# Values of formation energy and volume per atom for crystals of space group P3m1 that contain oxygen

Calculations with PBEsol in Quantum ESPRESSO 7.5 yield the formation energy and volume per atom of the 13 crystals of space group P3m1 that contain oxygen in the table. The mean atomic mass is not a result of the calculations but follows from the formula.

```
crystal	mean atomic mass (u)	formation energy (eV/atom)	volume per atom (Å³)
LiAlO2	16.5	-2.520	9.97
LaFeO3	48.6	-2.126	13.20
LiGaO2	27.2	-1.896	10.78
MgZn2O3	33.8	-1.862	11.81
MgCoO2	28.8	-1.613	11.36
MgCd2O3	49.5	-1.514	14.74
SiGePb2O8	53.6	-1.077	24.61
MgHg2O3	78.9	-0.988	15.27
Zn4S3O	46.7	-0.894	17.24
AlGaCO	31.2	-0.744	11.95
CdHgO2	86.2	-0.607	16.86
ZnCoSeO	54.8	-0.384	15.62
WMoCO	77.0	-0.307	11.92
```

As a tendency, crystals whose mean atomic mass is higher also have a higher formation energy. The tendency does not hold for MgCd2O3 and AlGaCO: the mean atomic mass of MgCd2O3 is higher (49.5 u against 31.2 u), but its formation energy, -1.514 eV/atom, is lower than that of AlGaCO, -0.744 eV/atom.

Whether every one of these crystals can be made is not settled by such calculations. Some exist only on paper.